Below are 17 films that contain carbon with their work function and density of states near the Fermi level. All values are calculated, with SCAN in GPAW. The crystal structures come from an earlier relaxation with PBEsol.

```
crystal             crystal structure                    film  work function (eV)  DOS within 0.2 eV of the Fermi level (states/eV per atom)
ZrTaC2(001)                         –  9 Å, Zr at the surface                 3.1                                                      0.234
V2C(10-10)                          –  10 Å, V at the surface                 3.3                                                      0.696
TaC(001)                            –  9 Å, Ta at the surface                 3.5                                                      0.287
NbC(110)                  zinc blende                  10.2 Å                 3.9                                                      0.377
TiTaC2(001)                         –  9 Å, Ti at the surface                 4.0                                                      0.257
Hf2Ti3W5C10(11-20)                  –  8 Å, Hf at the surface                 4.1                                                      0.433
V3WC2(10-10)                        –  10 Å, W at the surface                 4.1                                                      0.534
TiWC2(11-20)                        –  8 Å, Ti at the surface                 4.1                                                      0.456
V2AlC(11-20)                 P6_3/mmc                   4.3 Å                 4.2                                                      0.463
HfC(001)                    rock salt                  11.5 Å                 4.2                                                      0.128
Si2GeC(100)                     P-4m2                  12.2 Å                 4.4                                                      0.125
TiC(001)                    rock salt                  12.9 Å                 4.6                                                      0.129
ZrTa2C3(10-10)                  P-3m1                   5.5 Å                 4.6                                                      0.466
Si3Ge4C(010)                       Cm                   7.5 Å                 4.6                                                      0.108
TaMoSi2GeC(100)                     –   8 Å, C at the surface                 4.6                                                      0.454
Si5C(100)                        Imm2                   5.3 Å                 5.2                                                      0.508
SiC(10-10)                  NiAs type                  12.4 Å                 6.1                                                      0.340
```

Sorting the crystals by density of states near the Fermi level does not bring their work function into any recognisable order.